# Calculated values of net spin moment per atom and density of states near the Fermi level for films that contain vanadium

For 13 films that contain vanadium, the table gives the net spin moment per atom and density of states near the Fermi level. The values come from calculations with PBE, carried out in SIESTA 5.4.2. The calculations start from structures relaxed with another method, PBEsol.

```
crystal             crystal structure                   film  net moment per atom (μB)  DOS within 0.2 eV of the Fermi level (states/eV per atom)
VAlO3(0001)                       R-3                 18.2 Å                      0.40                                                       0.62
VMnNiPd(110)                        –  8 Å, V at the surface                      1.56                                                       1.11
TaVO4(100)                       Cmmm                 13.1 Å                      0.31                                                       0.41
V2O3(0001)                       R-3c                  4.7 Å                      0.80                                                       0.62
VPt3(111)                  Cu3Au type                  4.5 Å                      0.11                                                       0.99
V2Ni3Pt3Si3Ge(110)                  –  7 Å, V at the surface                      0.24                                                       0.82
VO2(100)                     P4_2/mnm                  9.1 Å                      0.33                                                       0.38
VFe2N3(11-20)                    P3m1                  6.0 Å                      0.13                                                       0.75
TiVO4(100)                       Cmmm                  9.7 Å                      0.17                                                       0.32
V2FeRu(110)                    P4/mmm                  8.3 Å                      0.12                                                       1.07
NbVO4(100)                      I-4m2                  5.8 Å                      0.25                                                       0.26
Sc2V(11-20)                     P-6m2                  9.4 Å                      0.57                                                       1.08
Ta3V2N5(11-20)                      –  7 Å, V at the surface                      0.32                                                       0.33
```

The density of states near the Fermi level does not follow the net spin moment per atom in any evident way.